# Crystals of three elements: density, Grüneisen parameter, linear thermal expansion coefficient at 300 K and shear modulus

This memo covers 17 crystals of three elements. Their density, Grüneisen parameter, linear thermal expansion coefficient at 300 K and shear modulus were calculated with UPET 0.3.1 using PET-OMAD-S, and the results are tabulated below.

```
crystal   structure  density (g/cm³)  Grüneisen parameter at 300 K  linear thermal expansion at 300 K (×10⁻⁶/K)  shear modulus (GPa)
Cs3RbBr4      Pm-3m            3.703                          1.61                                         39.3                  5.9
Ba4Te3Se      Pm-3m            5.200                          1.75                                         18.3                 16.8
Zn4TeO3       P-43m            6.079                          1.14                                          9.0                 24.3
YSc3Sb4       Pm-3m            5.756                          1.28                                          9.8                 35.3
YTaO4      I4_1/amd            6.396                          0.76                                          4.3                 41.6
ScCuAs2      P4/nmm            6.557                          1.37                                         11.1                 54.1
HfAlPd2    P6_3/mmc           10.497                          1.65                                          8.5                 55.9
YAsO4      I4_1/amd            4.777                          0.66                                          4.0                 56.7
Y2Si2O7        C2/m            4.032                          0.27                                          1.5                 59.3
Lu3TlC        Pm-3m           11.679                          1.44                                         10.0                 65.3
Al4Ni3Os      Im-3m            8.040                          1.88                                         10.6                 85.7
TaW2Mo        F-43m           16.734                          1.63                                          5.1                 97.6
GaHO2        Pmn2_1            5.432                          1.36                                          9.1                101.4
Hf3SiO8        Immm            8.562                          1.03                                          4.3                105.0
WGe3O8         Immm            7.244                          1.56                                          8.3                117.8
HfAlB4         Pmmm            7.506                          1.63                                          7.4                142.7
V2MoB6         R-3m            6.056                          1.09                                          4.6                187.2
```

- The data suggest that the linear thermal expansion coefficient at 300 K is generally larger for crystals with a larger Grüneisen parameter.
- HfAlPd2 and ScCuAs2 are an exception: the Grüneisen parameter of HfAlPd2 is larger (1.65 against 1.37), but its linear thermal expansion coefficient at 300 K of 8.5 ×10⁻⁶/K is smaller than that of ScCuAs2 (11.1 ×10⁻⁶/K).
- For linear thermal expansion coefficient at 300 K, the extremes are Cs3RbBr4 at 39.3 ×10⁻⁶/K and Y2Si2O7 at 1.5 ×10⁻⁶/K, the former being the largest and the latter the smallest in the table.